Calculated degree of spin polarisation near the Fermi level, density of states near the Fermi level and net spin moment per atom for crystals of three elements

Here we look at 14 crystals of three elements. Their degree of spin polarisation near the Fermi level, density of states near the Fermi level and net spin moment per atom were calculated with LDA, using Quantum ESPRESSO, and are given in the table. We did not relax the structures in this step. They had already been relaxed with rev-vdW-DF2. Only the mean atomic mass is not a calculated result here. It follows from the formula alone.

```
crystal  structure  degree of spin polarisation (%)  DOS within 0.2 eV of the Fermi level (states/eV per atom)  net moment per atom (μB)  mean atomic mass (u)
VWS4         P-6m2                             7.81                                                      0.511                      0.03                  60.5
VTeSe        P-6m2                            16.78                                                      0.968                      0.16                  85.8
NbFeSe4      P-6m2                            13.82                                                      0.726                      0.25                  77.4
LiFeH4        Cmmm                            84.42                                                      0.416                      0.29                  11.1
FeAgH4        Cmmm                            72.11                                                      0.510                      0.30                  28.0
MoSbF        P-6m2                            46.52                                                      0.817                      0.33                  78.9
MoBiF        P-6m2                            50.18                                                      0.812                      0.35                 108.0
CrPtSe4       P2/m                            36.98                                                      0.451                      0.42                  93.8
Co2NF          R3m                            32.04                                                      0.686                      0.45                  37.7
V2SbTe2   P6_3/mmc                            21.96                                                      0.908                      0.46                  95.8
FeCuI4        P2/m                            29.53                                                      1.057                      0.75                 104.5
Fe2AsCl       P4mm                            29.02                                                      0.487                      1.17                  55.5
CrFeI4          Cm                            18.97                                                      1.191                      1.31                 102.6
CrFeCl4         Cm                            43.19                                                      0.676                      1.31                  41.6
```

FeCuI4 (104.5 u) and CrFeI4 (102.6 u) hardly differ in mean atomic mass. Their net spin moments per atom, however, are 0.75 μB and 1.31 μB. Knowing the mean atomic mass of a crystal in this table does not tell us much about its net spin moment per atom.